Calculated density, estimated Vickers hardness and bulk modulus of crystals that contain aluminium

This table holds calculated density, estimated Vickers hardness and bulk modulus for 13 crystals that contain aluminium. The method was PET-MAD-S 1.6, run in UPET.

```
crystal             density (g/cm³)  estimated Vickers hardness (GPa)  bulk modulus (GPa)
Al2Ga3InN6 (P31m)             5.495                                16              186.22
AlB3As2P2 (R3m)               3.872                                13              115.92
Al3B2As2P3 (R3m)              3.228                                10               94.67
AlIn4As3N2 (C2)               5.847                                 6               84.33
AlGa5As3P2N (Cm)              4.777                                 8               81.20
Al2Ga2InP5 (R3m)              3.591                                 7               75.97
AlGaIn2P4 (Pm)                4.079                                 6               72.07
AlGa5As3P3 (Cm)               4.456                                 7               71.52
Al4As3P (Pmm2)                3.384                                 6               70.38
Al3Ga2InAs3P3 (Cm)            4.028                                 6               69.84
GaAl3As4 (Pm)                 4.078                                 6               68.01
AlGaSbAs (Cm)                 4.700                                 5               57.73
AlIn3Sb2P2 (Fmm2)             4.914                                 4               55.11
```

The estimated Vickers hardness ranges from 4 GPa for AlIn3Sb2P2 to 16 GPa for Al2Ga3InN6. In most pairs of crystals, the one with the higher bulk modulus also has the higher estimated Vickers hardness. Check AlIn4As3N2 and AlGa5As3P3 for yourself. AlIn4As3N2 has the higher bulk modulus (84.33 GPa, against 71.52 GPa for AlGa5As3P3), yet its estimated Vickers hardness (6 GPa) is lower than that of AlGa5As3P3 (7 GPa). Averaged over the 3 crystals that contain nitrogen, the estimated Vickers hardness is 10 GPa. Averaged over the others, it is 7 GPa.